I calculated defect formation energy and outward shift of the neighbours for 14 point defects in crystals that contain silicon with MACE-MPA-0, using MACE 0.3.16. The results are collected in the table below.

```
crystal,crystal structure,defect,defect formation energy (eV),mean outward shift of neighbours (Å)
Ta5Si3,I4/mcm,"Ta-on-Si antisite (10-fold site), cell of 32 atoms",3.9,0.04
MoSi3C4,Cm,"Si-on-C antisite (site 8 of 8), cell of 32 atoms",3.4,0.29
SiC,wurtzite,"C vacancy, cell of 35 atoms",3.3,-0.05
Si3GeC4,P3m1,"C vacancy (site 4 of 4), cell of 31 atoms",3.2,-0.06
SiPbC2,P3m1,"C vacancy (site 4 of 6), cell of 35 atoms",2.3,0.16
Si5C3,Cm,"C-on-Si antisite (next to 3 C), cell of 32 atoms",2.3,-0.26
Si4GeC,Imm2,"C-on-Si antisite (next to 1 C), cell of 30 atoms",1.4,-0.30
NiPt3Si4,I4mm,"Si vacancy (next to 1 Ni and 5 Pt), cell of 31 atoms",1.0,0.02
Si,R-3,"Si vacancy (site 1 of 2), cell of 31 atoms",0.9,0.20
Si3Ge4Sn,Cm,"Si-on-Ge antisite (site 2 of 4), cell of 32 atoms",0.0,-0.04
WSiC2,P3m1,"Si-on-W antisite (site 2 of 2), −0.5% biaxial strain in the (0001) plane, cell of 32 atoms",-0.1,-0.13
SiGeSn,P3m1,"Si-on-Sn antisite (next to 1 Ge and 3 Si), cell of 24 atoms",-0.1,-0.16
Si9Sn,R3m,"Sn-on-Si antisite (site 9 of 9), cell of 30 atoms",-0.2,0.17
Mg2SiGeN4,Pc,"Si-on-Ge antisite, cell of 32 atoms",-2.4,-0.10
```

The largest outward shift of the neighbours in the table belongs to the Si-on-C antisite in MoSi3C4 (0.29 Å), the smallest to the C-on-Si antisite in Si4GeC (-0.30 Å). Within this set, the outward shift of the neighbours does not follow the defect formation energy in any recognizable manner. The mean outward shift of the neighbours is -0.13 Å for the 5 crystals that contain germanium and 0.05 Å for those that do not. The pure elements serve as the source and sink of exchanged atoms, and the defects are neutral.